Table of density, Fermi velocity, formation energy and degree of spin polarisation near the Fermi level for crystals that contain palladium

The following data cover 8 crystals that contain palladium. For each, the table gives the density, Fermi velocity, formation energy and degree of spin polarisation near the Fermi level, calculated with PBE in Quantum ESPRESSO 7.5.

```
crystal	density (g/cm³)	mean Fermi velocity (×10⁵ m/s)	formation energy (eV/atom)	degree of spin polarisation (%)
Ni2PdPt (R-3m)	12.924	2.9	0.004	75.11
VPd3 (Cu3Au type)	10.375	2.2	-0.234	87.61
FePd (R-3m)	9.627	3.6	0.003	69.83
FePd (NiAs type)	9.629	3.5	0.003	66.12
NiPd (Pmmn)	10.305	2.2	0.037	80.97
NiPd (P4/nmm)	10.370	2.6	0.013	67.31
MnFePdPt (P4mm)	11.628	2.5	-0.134	74.48
MnPd (CsCl type)	8.806	6.3	-0.234	38.79
```

Broadly, the Fermi velocity moves against the degree of spin polarisation near the Fermi level: a higher degree of spin polarisation near the Fermi level mostly goes with a lower Fermi velocity. Compare Ni2PdPt with NiPd (P4/nmm): the degree of spin polarisation near the Fermi level of Ni2PdPt is higher (75.11 % against 67.31 %), while its Fermi velocity is higher (2.9 ×10⁵ m/s against 2.6 ×10⁵ m/s). This runs against the tendency. Of the crystals listed, VPd3 has the highest degree of spin polarisation near the Fermi level, at 87.61 %, and MnPd has the lowest degree of spin polarisation near the Fermi level, at 38.79 %.